For 10 crystals of space group P31m, the formation energy and lattice parameter a were calculated with PBE, using the unnamed code, and are collected in the table that follows.

| crystal | formation energy (eV/atom) | a (Å) |
|---|---|---|
| In6Sb3AsP2 | −0.1275 | 7.738 |
| In6Sb2AsP3 | −0.1533 | 7.597 |
| Al3In3SbAs3P2 | −0.3129 | 7.263 |
| Al6Sb3As2P | −0.2967 | 7.250 |
| Al3In3SbAs2P3 | −0.2811 | 7.198 |
| Zn6Te3SeS2 | −0.5610 | 7.177 |
| Mg3Zn3TeSe3S2 | −0.9543 | 7.163 |
| Al5GaAs6 | −0.4596 | 7.003 |
| Ga5InAs3P3 | −0.3317 | 6.955 |
| Mg2Zn3CdO6 | −1.7481 | 5.806 |

The formation energy ranges from −1.7481 eV/atom for Mg2Zn3CdO6 to −0.1275 eV/atom for In6Sb3AsP2. In most cases, the crystals whose lattice parameter a is larger are also those whose formation energy is higher. The tendency does not hold in every case. Compare Al3In3SbAs3P2 and Al3In3SbAs2P3: the former has the larger lattice parameter a (7.263 Å against 7.198 Å), but its formation energy is lower (−0.3129 eV/atom against −0.2811 eV/atom). The lattice parameter a hardly distinguishes Al3In3SbAs2P3 (7.198 Å) from Mg3Zn3TeSe3S2 (7.163 Å). The formation energy, however, does: −0.2811 eV/atom for Al3In3SbAs2P3, −0.9543 eV/atom for Mg3Zn3TeSe3S2. If we separate the 3 crystals that contain zinc from the rest, we find a mean formation energy of −1.0878 eV/atom for them and of −0.2804 eV/atom for the others.